Each row is one of 6 crystals that contain phosphorus. The columns give the estimated Vickers hardness, band gap and Debye temperature. These were calculated in VASP 6.6.1 with r2SCAN+rVV10.

| crystal | estimated Vickers hardness (GPa) | band gap (eV) | elastic Debye temperature (K) |
|---|---|---|---|
| Ga3AsP2 (P3m1) | 8.21 | 1.63 | 412.72 |
| InBSbP (R3m) | 7.38 | 0.63 | 358.83 |
| AlGaSbP (Pmm2) | 6.20 | 0.55 | 354.32 |
| Al2In2AsP3 (Pm) | 5.98 | 1.28 | 364.81 |
| In4AsP3 (P-43m) | 4.92 | 0.81 | 286.45 |
| In3As2P (I-4m2) | 4.58 | 0.41 | 263.41 |

The Debye temperature and the band gap tend to rise together. A higher Debye temperature mostly goes with a larger band gap. The tendency does not hold for InBSbP and In4AsP3. The Debye temperature of InBSbP is higher (358.83 K, against 286.45 K for In4AsP3). Its band gap is smaller (0.63 eV, against 0.81 eV). The largest value of the band gap is 1.63 eV, for Ga3AsP2. The smallest is 0.41 eV, for In3As2P.